The following table gives calculated outward shift of the neighbours and defect formation energy for 18 point defects in crystals that contain selenium. The calculations used rev-vdW-DF2 and were carried out with VASP.

| crystal | crystal structure | defect | mean outward shift of neighbours (Å) | defect formation energy (eV) |
|---|---|---|---|---|
| WMoTe3Se | P3m1 | Mo-on-Te antisite (site 2 of 3), cell of 24 atoms | −0.282 | 3.73 |
| GeSb2Se4 | – | Ge vacancy, sheet, cell of 27 atoms | −0.177 | 1.56 |
| TaNbW2Se8 | Pmm2 | Nb-on-W antisite (site 2 of 2), cell of 24 atoms | 0.030 | −0.99 |
| WMoSe3S | P3m1 | S-on-Se antisite (site 3 of 3), cell of 24 atoms | −0.024 | −0.52 |
| WTeSe | P-6m2 | Se-on-Te antisite, cell of 24 atoms | −0.038 | −0.82 |
| Hf3Te3Se2S | P3m1 | Se vacancy (site 1 of 2), cell of 35 atoms | 0.048 | 4.02 |
| Mo4Te3SeS4 | Cm | Te-on-Mo antisite (next to 4 S and 2 Te), cell of 24 atoms | 0.206 | 4.85 |
| GeSe2 | CdI2 type | Se vacancy, cell of 26 atoms | 0.254 | 0.31 |
| GeBiSbSe4 | – | Se-on-Ge antisite, sheet, cell of 28 atoms | 0.271 | 1.02 |
| HfTeSe | P3m1 | Hf vacancy, cell of 26 atoms | 0.035 | 4.55 |
| Nb2WMoSe8 | Pmm2 | Nb vacancy (site 1 of 2), cell of 23 atoms | 0.036 | 4.85 |
| TaMoSeS3 | P3m1 | Ta vacancy, cell of 23 atoms | 0.042 | 5.41 |
| HfPtSe4 | P-3m1 | Hf-on-Pt antisite, cell of 24 atoms | 0.148 | −2.09 |
| WMoTe2Se2 | P-6m2 | Te-on-W antisite, cell of 24 atoms | 0.150 | 4.22 |
| Hf2TiSe6 | C2/m | Ti-on-Hf antisite, cell of 27 atoms | −0.073 | 0.65 |
| ScGeSbSe4 | R3m | Se vacancy (next to 3 Sc), cell of 27 atoms | 0.041 | 3.81 |
| TaMoTeSe3 | P3m1 | Te-on-Se antisite (site 3 of 3), cell of 24 atoms | 0.046 | 0.51 |
| Ga4Se3S | P3m1 | Ga vacancy (site 1 of 8), cell of 47 atoms | −0.659 | 2.31 |

Of the crystals listed, the Ta vacancy in TaMoSeS3 has the highest defect formation energy (5.41 eV) and the Hf-on-Pt antisite in HfPtSe4 the lowest (−2.09 eV). These data do not suggest a clear dependence of the outward shift of the neighbours on the defect formation energy. The defects are neutral, and their energies are for atoms exchanged with the pure elements.